Calculated electron affinity, surface energy and band gap of films with (001) faces that contain oxygen

Using Quantum ESPRESSO at the PBEsol level, we have calculated the electron affinity, surface energy and band gap of 9 films with (001) faces that contain oxygen. The results are collected in the table below.

```json
[
  {"crystal": "BeO(001)", "crystal structure": "P4_2/mnm", "film": "5.4 Å", "electron affinity (eV)": 1.7, "surface energy (J/m²)": 1.9, "band gap (eV)": 5.373},
  {"crystal": "TaAlO4(001)", "crystal structure": "C2/m", "film": "18.5 Å", "electron affinity (eV)": 3.1, "surface energy (J/m²)": 0.9, "band gap (eV)": 3.814},
  {"crystal": "RbTcO4(001)", "crystal structure": "I4_1/a", "film": "6.5 Å", "electron affinity (eV)": 3.8, "surface energy (J/m²)": 0.1, "band gap (eV)": 3.651},
  {"crystal": "CaSeO4(001)", "crystal structure": "I4_1/a", "film": "11.6 Å", "electron affinity (eV)": 4.2, "surface energy (J/m²)": 0.4, "band gap (eV)": 3.453},
  {"crystal": "SiGeO4(001)", "crystal structure": "C2", "film": "19.0 Å", "electron affinity (eV)": 5.5, "surface energy (J/m²)": 1.3, "band gap (eV)": 2.811},
  {"crystal": "Al4SiO8(001)", "crystal structure": "C2/m", "film": "22.1 Å", "electron affinity (eV)": 3.9, "surface energy (J/m²)": 1.9, "band gap (eV)": 2.657},
  {"crystal": "NbInO4(001)", "crystal structure": "P2/c", "film": "7.7 Å", "electron affinity (eV)": 4.0, "surface energy (J/m²)": 1.3, "band gap (eV)": 2.642},
  {"crystal": "TiGeO4(001)", "crystal structure": "P-42_1m", "film": "17.6 Å", "electron affinity (eV)": 4.2, "surface energy (J/m²)": 2.0, "band gap (eV)": 1.497},
  {"crystal": "GeSnO4(001)", "crystal structure": "P2_1/c", "film": "9.8 Å", "electron affinity (eV)": 6.7, "surface energy (J/m²)": 1.4, "band gap (eV)": 0.871}
]
```

A larger electron affinity is, for the most part, accompanied by a smaller band gap. Comparing CaSeO4(001) with Al4SiO8(001) illustrates a departure from the trend. With an electron affinity of 4.2 eV against 3.9 eV, CaSeO4(001) might be expected to follow the pattern, yet its band gap of 3.453 eV is larger than the 2.657 eV found for Al4SiO8(001). Averaged over the 3 crystals that contain germanium, the electron affinity is 5.5 eV. For the other crystals the mean is 3.5 eV.